# Status of the lattice parameter b and maximum zone-centre phonon frequency without LO shift calculations for crystals of space group C2/m that contain sulfur

Below are the lattice parameter b and maximum zone-centre phonon frequency without LO shift for 7 crystals of space group C2/m that contain sulfur. I obtained every value from PBE+D3(BJ) calculations run in GPAW.

```
crystal  b (Å)  max. phonon at Γ, no LO shift (cm⁻¹)
GeSeS    3.517                                346.47
As2S3    3.576                                339.20
PtSnS4   3.625                                329.82
ZrSeS    3.684                                311.99
HfSeS    3.664                                309.11
InS      3.962                                292.61
In2SeS   4.042                                265.26
```

Broadly, a crystal with a higher maximum zone-centre phonon frequency without LO shift has a smaller lattice parameter b in these results. The trend does not hold for ZrSeS and HfSeS. Although the maximum zone-centre phonon frequency without LO shift of ZrSeS is higher (311.99 cm⁻¹ compared with 309.11 cm⁻¹), its lattice parameter b of 3.684 Å is larger than the 3.664 Å of HfSeS. I find the highest maximum zone-centre phonon frequency without LO shift for GeSeS, at 346.47 cm⁻¹, and the lowest maximum zone-centre phonon frequency without LO shift for In2SeS, at 265.26 cm⁻¹.